I calculated the volume per atom and net spin moment per atom of 9 crystals of space group I4_1/amd with PBE, using VASP 6.6.1, and collected the results in the following table. The column with the mean atomic mass was added from the formulas and was not an output of the calculations.

| crystal | volume per atom (Å³) | mean atomic mass (u) | net moment per atom (μB) |
|---|---|---|---|
| MnO2 | 10.6 | 29.0 | 1.0 |
| Mn3O4 | 11.7 | 32.7 | 1.9 |
| Cr2CuO4 | 10.3 | 33.1 | 0.0 |
| LiNi2Si3 | 11.7 | 34.8 | 0.0 |
| Cu4O3 | 12.4 | 43.2 | 0.1 |
| SrMn9Ge2 | 13.7 | 60.6 | 0.9 |
| MnCu2As | 13.8 | 64.2 | 0.0 |
| CrCuPdAs | 14.6 | 74.2 | 0.7 |
| HfMnCuP | 14.2 | 82.0 | 0.0 |

The volume per atom ranged from 10.3 Å³ for Cr2CuO4 to 14.6 Å³ for CrCuPdAs. When the crystals were compared, those with a higher mean atomic mass mostly also had a larger volume per atom.

This did not hold for Cr2CuO4 and MnO2. The mean atomic mass of Cr2CuO4 was higher, 33.1 u against 29.0 u, yet its volume per atom was smaller, 10.3 Å³ against 10.6 Å³. Splitting the table into the 4 crystals that contain oxygen and the rest gave a mean volume per atom of 11.2 Å³ for the first group and 13.6 Å³ for the second.